## Table of mean nearest-neighbour distance, maximum zone-centre phonon frequency without LO shift and minimum optical phonon frequency for crystals of space group P-3m1

For 9 crystals of space group P-3m1, the table gives the mean nearest-neighbour distance, maximum zone-centre phonon frequency without LO shift and minimum optical phonon frequency as calculated with MACE-MPA-0 in MACE 0.3.16. The column of mean atomic mass comes from the formula, not from the calculations.

```
crystal    mean nearest-neighbour distance (Å)  max. phonon at Γ, no LO shift (cm⁻¹)  min. optical phonon at Γ (cm⁻¹)  mean atomic mass (u)
RbAu3O2                                  2.364                                   466                            36.68                   118
MgCd2O3                                  2.272                                   491                            88.63                    50
PdPtS2                                   2.533                                   219                           −54.64                    91
ZnCu2O3                                  2.135                                   408                          −155.68                    40
LuScGa2O6                                2.001                                   651                            90.94                    46
Ta2Pb4O9                                 2.153                                   793                          −144.92                    89
Cr3CN2                                   2.000                                   551                           −67.80                    33
Mg2HgO3                                  2.186                                   512                            27.47                    50
CuAu3Sn4                                 2.766                                   184                            36.05                   141
```

Of all entries, CuAu3Sn4 has the largest mean nearest-neighbour distance and Cr3CN2 the smallest mean nearest-neighbour distance, with 2.766 Å and 2.000 Å. Where the mean nearest-neighbour distance is larger, the mean atomic mass is mostly higher as well. Against this tendency, MgCd2O3 has a larger mean nearest-neighbour distance than Ta2Pb4O9 (2.272 Å and 2.153 Å) and still a lower mean atomic mass (50 u and 89 u). ZnCu2O3 and Ta2Pb4O9 have nearly the same mean nearest-neighbour distance (2.135 Å and 2.153 Å) but clearly different values of mean atomic mass (40 u and 89 u).

Where a frequency is negative, it stands for an imaginary mode, and the structure is then not stable in this form.